I used CP2K 2026.2 with PBE to calculate the density and lattice parameter a of the 15 crystals of space group I-4m2 that contain platinum in this table.

| crystal | density (g/cm³) | a (Å) |
|---|---|---|
| HfCoPtSi2 | 11.1 | 3.82 |
| TiPtRuSi2 | 8.6 | 3.95 |
| NiPtGe | 11.6 | 3.87 |
| NiCu8Pt3 | 12.2 | 3.77 |
| PdPtSi | 11.6 | 4.08 |
| NiPtSi | 10.9 | 3.94 |
| HfPtRuSi2 | 11.2 | 3.98 |
| Ti3Pt3SiGe2 | 9.4 | 4.22 |
| Ni3Pt3Si2Ge | 11.1 | 3.83 |
| PtGe | 12.6 | 5.00 |
| PdPtGe | 12.1 | 4.04 |
| AlCuPt2 | 13.8 | 3.79 |
| PtSi | 11.7 | 4.79 |
| YGa3Pt | 8.8 | 4.12 |
| ZrPtRuSi2 | 9.3 | 3.98 |

Of all entries, PtGe comes out with the largest lattice parameter a (5.00 Å). The smallest lattice parameter a is that of NiCu8Pt3, at 3.77 Å. In this set, knowing the density of a crystal tells me little about its lattice parameter a. For NiPtGe I get a density of 11.6 g/cm³ and for PtSi one of 11.7 g/cm³, so nearly the same. Their lattice parameters a, 3.87 Å and 4.79 Å, are clearly apart.

These are calculated results only. They do not show whether all the crystals can be made, and some have never existed except on paper.